Density of states near the Fermi level and maximum atomic spin moment of crystals that contain platinum, calculated values

For this sheet I ran PBEsol calculations in GPAW on 8 crystals that contain platinum. The table gives the resulting density of states near the Fermi level and maximum atomic spin moment.

| crystal | structure | DOS within 0.2 eV of the Fermi level (states/eV per atom) | max. spin moment of an atom (μB) |
|---|---|---|---|
| MnFe2Ni2Pt3 | Pmmm | 0.9 | 3.1 |
| Fe2Co3Pt3 | P4mm | 0.8 | 2.9 |
| Fe3Ni4Pt | P4/mmm | 0.7 | 2.8 |
| FeCo2Ni2Pt3 | P4mm | 1.3 | 2.7 |
| CdFePtPb | P4mm | 1.0 | 2.6 |
| Co3Ni3CuPt | P-4m2 | 1.1 | 1.8 |
| Co3PtRu2Si3 | Amm2 | 1.0 | 1.3 |
| Ni6PdPt | P4/mmm | 1.6 | 0.8 |

The maximum atomic spin moment ranges from 0.8 μB for Ni6PdPt up to 3.1 μB for MnFe2Ni2Pt3. The density of states near the Fermi level and the maximum atomic spin moment tend to move in opposite directions: where the density of states near the Fermi level is higher, the maximum atomic spin moment is mostly smaller. Not every pair follows this. For FeCo2Ni2Pt3 the density of states near the Fermi level is 1.3 states/eV per atom and for Co3PtRu2Si3 it is 1.0 states/eV per atom, so FeCo2Ni2Pt3 has the higher density of states near the Fermi level, yet the maximum atomic spin moment of FeCo2Ni2Pt3, 2.7 μB, is larger than that of Co3PtRu2Si3, 1.3 μB. The mean maximum atomic spin moment is 2.8 μB among the 5 crystals that contain iron and 1.3 μB among the others.